The table below lists the density of states near the Fermi level and substitution energy of 13 point defects in crystals that contain germanium, calculated with PBEsol in VASP 6.6.1.

```
crystal,crystal structure,defect,DOS within 0.4 eV of the Fermi level (states/eV per atom),substitution energy (eV)
Si6GeC5,Cm,"Sb-doped, cell of 48 atoms",0.10,2.21
Si4Ge3Sn4C5,Pm,"B-doped, cell of 32 atoms",0.12,-1.05
Ge7C,P3m1,"Si-doped, cell of 32 atoms",0.14,-0.34
Si9GeC2,Pm,"P-doped, cell of 24 atoms",0.14,0.85
Ge3Pb,P-4m2,"As-doped, cell of 32 atoms",0.17,-0.30
Si3Ge2SnC2,R3m,"Bi-doped, cell of 32 atoms",0.19,1.88
GeSn,R-3m,"Sb-doped, cell of 28 atoms",0.20,0.16
TaSi3Ge2C2,Cm,"Al-doped, cell of 24 atoms",0.22,0.13
Pd2Pt2Si3Ge,Pm,"Al-doped, cell of 32 atoms",0.26,-0.99
TaGe2,P6_222,"As-doped, cell of 27 atoms",0.33,0.12
Ti8Si7Ge,Pmmm,"Ga-doped, cell of 32 atoms",0.60,0.23
Ti4Si3Ge,Fmmm,"Al-doped, cell of 32 atoms",0.60,0.09
Zr3Ti3SiGe2,P-62m,"Bi-doped, cell of 54 atoms",0.71,1.25
```

Within this set, the substitution energy does not follow the density of states near the Fermi level in any clear way. Averaged over the 3 crystals that contain titanium, the density of states near the Fermi level is 0.64 states/eV per atom. For the remaining crystals the mean is 0.19 states/eV per atom. Among these crystals, Bi-doped Zr3Ti3SiGe2 has the highest density of states near the Fermi level, at 0.71 states/eV per atom, and Sb-doped Si6GeC5 the lowest, at 0.10 states/eV per atom.

Only neutral defects are considered, and their energies assume atoms exchanged with the pure elements.